### Young's modulus, Debye temperature and volume per atom in a set of crystals of space group R3m that contain phosphorus

Listed below are 19 crystals of space group R3m that contain phosphorus together with their Young's modulus, Debye temperature and volume per atom, each obtained from a PET-OMat-S+D3(BJ) calculation in UPET.

| crystal | Young's modulus (GPa) | elastic Debye temperature (K) | volume per atom (Å³) |
|---|---|---|---|
| B4AsP3 | 327.75 | 895 | 11.94 |
| Al2PN | 156.32 | 632 | 14.78 |
| Al2Ga2BP5 | 132.16 | 503 | 18.44 |
| AlGa4P5 | 125.22 | 441 | 20.19 |
| GaAlP2 | 123.58 | 472 | 20.22 |
| Al4AsP3 | 113.82 | 486 | 20.85 |
| Al2AsP | 108.54 | 443 | 21.46 |
| Ga2AsP | 110.55 | 363 | 21.52 |
| AlGa4As3P2 | 106.60 | 363 | 21.78 |
| Al4GaAs4P | 104.28 | 388 | 22.26 |
| AlGa2In2P5 | 99.90 | 364 | 22.27 |
| Ga3In2P5 | 97.99 | 347 | 22.30 |
| Ga4In3P7 | 96.44 | 343 | 22.45 |
| Al3In2AsP4 | 94.94 | 369 | 22.75 |
| In4As3P | 68.76 | 245 | 27.81 |
| AlInBiP | 65.32 | 233 | 28.66 |
| AlIn3Sb3P | 60.27 | 225 | 30.90 |
| Rb4CdAsP | 16.53 | 135 | 40.71 |
| Cs4CdAsP | 16.60 | 120 | 45.82 |

The highest Young's modulus in the table belongs to B4AsP3 (327.75 GPa). The lowest Young's modulus belongs to Rb4CdAsP (16.53 GPa). As a rule, though not without exceptions, the crystals with a larger volume per atom are those with a lower Young's modulus. An exception is Ga2AsP compared with Al2AsP: although the volume per atom of Ga2AsP is larger (21.52 Å³ against 21.46 Å³), its Young's modulus is higher (110.55 GPa against 108.54 GPa).